# Point defects in crystals that contain phosphorus: calculated distance to the site's neighbours and maximum gap near the Fermi level

The table lists the distance to the site's neighbours and maximum gap near the Fermi level of 15 point defects in crystals that contain phosphorus, calculated with r2SCAN in VASP 6.6.1.

\begin{tabular}{lrrrr}
\hline
crystal & crystal structure & defect & mean distance to neighbours (Å) & max. gap near the Fermi level (eV) \\
\hline
GaBPN & Pmn2\_1 & Mn-doped, cell of 32 atoms & 1.910 & 0.235 \\
BPO4 & I-4 & Sn-doped, cell of 30 atoms & 1.936 & 5.045 \\
CsPH2O4 & P2\_1 & 25\% Sn & 1.952 & 3.939 \\
Al2AsP & Pm & 16.7\% C & 2.010 & 1.264 \\
B5As2P3 & Imm2 & 16.7\% S & 2.033 & 1.065 \\
BP & wurtzite & Cl-doped, cell of 72 atoms & 2.259 & 0.479 \\
Al4In2As3P3 & Cm & 11.1\% Si & 2.509 & 1.501 \\
PbPTe3 & – & As-doped, sheet, cell of 30 atoms & 2.540 & 1.185 \\
P & – & 5.56\% Sb, sheet & 2.543 & 1.884 \\
AlGaAsP & Pmm2 & In-doped, cell of 32 atoms & 2.563 & 1.549 \\
SrZn2P2 & P-3m1 & Au-doped, cell of 30 atoms & 2.576 & 0.883 \\
Ga2AsP & Cm & 8.33\% Sn & 2.578 & 1.207 \\
Al5As2P3 & R3m & Sb-doped, cell of 30 atoms & 2.588 & 1.296 \\
InP & zinc blende & Sn-doped, cell of 32 atoms & 2.606 & 0.867 \\
In4AsP3 & P-43m & Sn-doped, cell of 32 atoms & 2.727 & 0.479 \\
\hline
\end{tabular}

The table reveals no consistent connection between distance to the site's neighbours and maximum gap near the Fermi level. With 5.045 eV, Sn-doped BPO4 shows the largest maximum gap near the Fermi level of the crystals listed, whereas Mn-doped GaBPN shows the smallest maximum gap near the Fermi level, 0.235 eV.